The table lists the change in volume per atom and distance to the site's neighbours of 7 point defects in crystals that contain tungsten. We calculate all values with MACE-MPA-0 in MACE.

<table>
<tr><th>crystal</th><th>crystal structure</th><th>defect</th><th>change in volume (%)</th><th>mean distance to neighbours (Å)</th></tr>
<tr><td>W4Mo3N7</td><td>P-6m2</td><td>11.1% Nb</td><td>0.53</td><td>2.217</td></tr>
<tr><td>RuWO5</td><td>Amm2</td><td>20% N, +0.75% biaxial strain in the (100) plane</td><td>0.44</td><td>1.915</td></tr>
<tr><td>Ti3WSi8</td><td>Amm2</td><td>Ni-doped, cell of 36 atoms</td><td>−0.55</td><td>2.503</td></tr>
<tr><td>WMoB4</td><td>R3m</td><td>6.25% C</td><td>−1.28</td><td>1.697</td></tr>
<tr><td>NbWSi4</td><td>C2/m</td><td>Ta-doped, cell of 36 atoms</td><td>−0.01</td><td>2.665</td></tr>
<tr><td>Hf3W3Sb2</td><td>R32</td><td>12.5% Ge</td><td>−0.87</td><td>2.893</td></tr>
<tr><td>TiWO5</td><td>Pmn2_1</td><td>10% F</td><td>2.06</td><td>2.042</td></tr>
</table>

TiWO5 with 10% F has the largest change in volume per atom in the table (2.06 %), and WMoB4 with 6.25% C has the smallest change in volume per atom (−1.28 %). In this table, the distance to the site's neighbours and the change in volume per atom show no clear relation.